# Calculated density, volume per atom and formation energy of crystals of two elements

Here we give the density, volume per atom and formation energy of 8 crystals of two elements. The values come from HSE06 calculations in the unnamed code.

| crystal | density (g/cm³) | volume per atom (Å³) | formation energy (eV/atom) |
|---|---|---|---|
| AuSn4 (Ccce) | 8.82 | 25.301 | -0.007 |
| MoP2 (Pa-3) | 4.86 | 17.966 | 0.124 |
| Nb3Co (Pm-3n) | 8.79 | 15.944 | 0.126 |
| Ni2Rh7 (P-31m) | 11.61 | 13.314 | -0.057 |
| CoS (NiAs type) | 6.18 | 12.232 | -0.255 |
| TaN (NiAs type) | 15.42 | 10.494 | -1.199 |
| MoN (WC type) | 9.27 | 9.846 | -0.253 |
| MoN (P6_3mc) | 9.29 | 9.827 | -0.404 |

The volume per atom ranges from 9.827 Å³ for MoN (P6_3mc) to 25.301 Å³ for AuSn4. Crystals with a larger volume per atom mostly have a higher formation energy as well. There are exceptions. Compare AuSn4 and Nb3Co: volume per atom 25.301 Å³ and 15.944 Å³, formation energy -0.007 eV/atom and 0.126 eV/atom. Here the crystal with the larger volume per atom has the lower formation energy, against the trend. Of the crystals here, 3 contain nitrogen. For them the mean volume per atom is 10.056 Å³, against 16.951 Å³ for the others.